Calculated values of band gaps across crystals of space group Pm that contain phosphorus

For 11 crystals of space group Pm that contain phosphorus, the band gaps were calculated with rSCAN using GPAW, and the results are collected in the table below. The crystal structures were relaxed beforehand with PBEsol. Note on the mean atomic mass: it follows from the composition and is not an output of the calculations.

```
crystal     band gap (eV)  mean atomic mass (u)
In4Sb2AsP            0.00                101.09
Ga4Sb2AsP            0.55                 78.54
Cd4AsPCl2            0.00                 78.30
Ga3SbAs3P            0.00                 73.33
AlIn2As2P            0.92                 72.91
Ga3InAs3P            0.63                 72.47
AlGaInAs2P           1.17                 65.39
AlGa7As5P3           1.50                 61.41
AlGa2As2P            1.55                 57.87
Al4Sb2AsP            0.91                 57.17
Al2GaBP2N2           1.18                 28.06
```

Along Al4Sb2AsP 0.91 eV, Ga4Sb2AsP 0.55 eV, In4Sb2AsP 0.00 eV, one element moves down its group and the band gap falls at each step. Sorting the table by mean atomic mass shows the band gap generally decreasing, with some exceptions. Ga4Sb2AsP and Ga3SbAs3P go against this tendency. Ga4Sb2AsP has the higher mean atomic mass (78.54 u against 73.33 u), yet its band gap is larger (0.55 eV against 0.00 eV). The comparison of AlGaInAs2P with Al4Sb2AsP also runs counter to the trend. With 65.39 u, AlGaInAs2P has the higher mean atomic mass (the value for Al4Sb2AsP is 57.17 u), but its band gap of 1.17 eV is larger than the 0.91 eV obtained for Al4Sb2AsP. Averaged over the 6 crystals that contain aluminium, the band gap is 1.21 eV. The remaining crystals average 0.24 eV.